Below are 9 films that contain cobalt with their work function and net spin moment per atom, as calculated using GPAW with LDA. Prior to the calculations, each structure was relaxed with PBE.

\begin{tabular}{lrrrr}
\hline
crystal & crystal structure & film & work function (eV) & net moment per atom (μB) \\
\hline
Co3Ag2Ru(11-20) & – & 8 Å, Ru at the surface & 4.600 & 1.3 \\
Co3Ag2Pd(11-20) & – & 8 Å, Pd at the surface & 4.835 & 0.9 \\
HfGa2Co3(110) & – & 12 Å, Hf at the surface & 4.383 & 0.0 \\
CoAg(11-20) & WC type & 6.8 Å & 4.625 & 0.9 \\
AlCo(11-20) & R-3m & 4.1 Å & 4.199 & 0.4 \\
MgCoCu(0001) & – & 13 Å, Mg at the surface & 4.383 & 0.4 \\
FeCo2(0001) & – & 12 Å, Co at the surface & 5.306 & 1.9 \\
CoRh(111) & – & 8 Å, Rh at the surface & 5.567 & 1.1 \\
FeCo(11-20) & R-3m & 5.1 Å & 3.758 & 2.2 \\
\hline
\end{tabular}

The largest net spin moment per atom in the table belongs to FeCo(11-20) (2.2 μB), the smallest to HfGa2Co3(110) (0.0 μB). There is no evident trend linking net spin moment per atom to work function in the data below.